**Defect formation energy, outward shift of the neighbours and maximum shift of a host atom of point defects in crystals that contain silicon**

For 12 point defects in crystals that contain silicon, defect formation energy, outward shift of the neighbours and maximum shift of a host atom were calculated with PET-OMAD-S using UPET. The results are listed below.

| crystal | crystal structure | defect | defect formation energy (eV) | mean outward shift of neighbours (Å) | max. shift of a host atom (Å) |
|---|---|---|---|---|---|
| Si2Ge3Sn | P3m1 | Sn-on-Si antisite (site 1 of 2), cell of 24 atoms | 0.09 | 0.16 | 0.23 |
| SiC | P6_3mc | C vacancy (site 2 of 3), cell of 47 atoms | 3.28 | 0.07 | 0.08 |
| HfSiS | P4/nmm | S vacancy, cell of 23 atoms | 3.57 | 0.04 | 0.06 |
| PdPtSiGe | Pmc2_1 | Pt-on-Pd antisite, cell of 32 atoms | -0.18 | 0.01 | 0.03 |
| W3Si4Ge2 | Fmm2 | Si vacancy (next to 2 Ge, 3 Si and 5 W), cell of 26 atoms | 2.09 | 0.00 | 0.16 |
| Ta2Si | I4/mcm | Ta vacancy, cell of 23 atoms | 2.10 | -0.02 | 0.19 |
| NbW2Si5Ge | Cm | Si vacancy (site 5 of 5), cell of 26 atoms | 2.64 | -0.02 | 0.14 |
| TaSi5C6 | P3m1 | Si-on-Ta antisite, cell of 48 atoms | -0.41 | -0.14 | 0.19 |
| Si3Ge2O10 | Imm2 | Ge vacancy, cell of 29 atoms | 9.41 | -0.34 | 1.27 |
| Si7C | P-43m | C-on-Si antisite (next to 1 C), cell of 32 atoms | 0.64 | -0.37 | 0.37 |
| Si3Ge5 | Pmm2 | Ge vacancy (site 3 of 4), +0.75% biaxial strain in the (100) plane, cell of 31 atoms | 2.81 | -0.41 | 0.53 |
| Si4Ge | R3m | Si vacancy (site 2 of 8), cell of 39 atoms | 3.01 | -0.50 | 1.26 |

Values of maximum shift of a host atom range from 0.03 Å for the Pt-on-Pd antisite in PdPtSiGe to 1.27 Å for the Ge vacancy in Si3Ge2O10. The table shows a tendency for maximum shift of a host atom to be smaller where outward shift of the neighbours is larger.

The Sn-on-Si antisite in Si2Ge3Sn and the Si vacancy in NbW2Si5Ge run against this tendency. The Sn-on-Si antisite in Si2Ge3Sn has the larger outward shift of the neighbours, 0.16 Å against -0.02 Å, yet its maximum shift of a host atom is larger: 0.23 Å against 0.14 Å. The same deviation appears for the C vacancy in SiC and the Pt-on-Pd antisite in PdPtSiGe. With 0.07 Å against 0.01 Å, the outward shift of the neighbours of the C vacancy in SiC is larger. Its maximum shift of a host atom, 0.08 Å, is nevertheless larger than that of the Pt-on-Pd antisite in PdPtSiGe, 0.03 Å.